**Defect formation energy and maximum shift of a host atom across point defects in crystals that contain silicon**

This table covers 14 point defects in crystals that contain silicon. Its columns give the defect formation energy and maximum shift of a host atom, computed with PET-OMat-S using UPET.

| crystal | crystal structure | defect | defect formation energy (eV) | max. shift of a host atom (Å) |
|---|---|---|---|---|
| ZrTiSiGe | Pm | C interstitial, cell of 33 atoms | 1.8 | 0.147 |
| PtSi | Pnma | N interstitial, cell of 33 atoms | 2.3 | 0.612 |
| HfSiC2 | R3m | Si vacancy, cell of 27 atoms | 5.8 | 0.542 |
| Si7Sn3 | R3m | Sn vacancy (site 3 of 3), cell of 29 atoms | 2.6 | 0.617 |
| Si3Ge5 | P3m1 | Ge vacancy (site 3 of 5), cell of 31 atoms | 2.5 | 0.203 |
| TaSi2 | P6_422 | H interstitial, cell of 28 atoms | 1.2 | 0.142 |
| Si2Ge3Sn | P3m1 | Sn-on-Ge antisite (site 2 of 6), cell of 48 atoms | 0.2 | 0.156 |
| BaSi2 | P6/mmm | Si vacancy, cell of 35 atoms | -0.1 | 0.146 |
| Nb3WSi8 | Immm | Nb vacancy (site 2 of 2), cell of 35 atoms | 4.7 | 0.063 |
| WMoSi4 | Cmme | W-on-Mo antisite, cell of 36 atoms | 0.5 | 0.004 |
| WMoSi3Ge | Amm2 | Mo-on-Ge antisite, cell of 36 atoms | 1.7 | 0.019 |
| Si8GeC3 | P3m1 | C vacancy (site 2 of 3), cell of 35 atoms | -2.6 | 1.534 |
| SiGe4 | C2/m | Ge vacancy (site 2 of 4), cell of 29 atoms | 2.5 | 2.185 |
| Si6Ge5Sn | P3m1 | Si vacancy (site 2 of 6), cell of 35 atoms | 0.2 | 1.972 |

The Ge vacancy in SiGe4 has the largest maximum shift of a host atom here, 2.185 Å. The W-on-Mo antisite in WMoSi4 has the smallest, 0.004 Å. Put the maximum shift of a host atom next to the defect formation energy. No clear pattern shows up in this set. Group the crystals. The 3 that contain tungsten have a mean maximum shift of a host atom of 0.029 Å. The remaining ones have a mean of 0.751 Å.

These are neutral defects. Their energies count atoms as exchanged with the pure elements.